This table holds calculated values of the maximum gap near the Fermi level and change in volume per atom for 12 point defects in crystals that contain sulfur. All calculations used PBEsol and were run in VASP.

```
crystal,crystal structure,defect,max. gap near the Fermi level (eV),change in volume (%)
SnS2,Fd-3m,25% Al,0.7,-5.76
ZnS,R3m,16.7% Cu,1.4,-2.21
RbYS2,R-3m,"K-doped, cell of 28 atoms",2.2,-0.65
Cd3HgS4,P-43m,"Ga-doped, cell of 32 atoms",0.6,-0.54
CdS,wurtzite,"Al-doped, cell of 36 atoms",1.1,-0.42
Cd4SeS3,P3m1,"Al-doped, cell of 32 atoms",0.5,-0.40
CdZnS2,Cmc2_1,"12.5% Sb, −2% biaxial strain in the (10-10) plane",1.3,-0.29
Mg2SeS,P-4m2,"As-doped, cell of 32 atoms",1.8,0.34
MgZn4S5,R3m,6.67% P,1.7,0.49
ZnGaPS,R3m,"As-doped, cell of 28 atoms",1.7,0.83
BaZrS3,Pnma,12.5% Bi,0.7,1.53
GaAgSeS,P-4,"Hg-doped, cell of 32 atoms",0.5,1.60
```

Sorting by the maximum gap near the Fermi level does not put the change in volume per atom in any recognisable order here. Of all entries, Hg-doped GaAgSeS has the largest change in volume per atom (1.60 %), while SnS2 with 25% Al has the smallest (-5.76 %).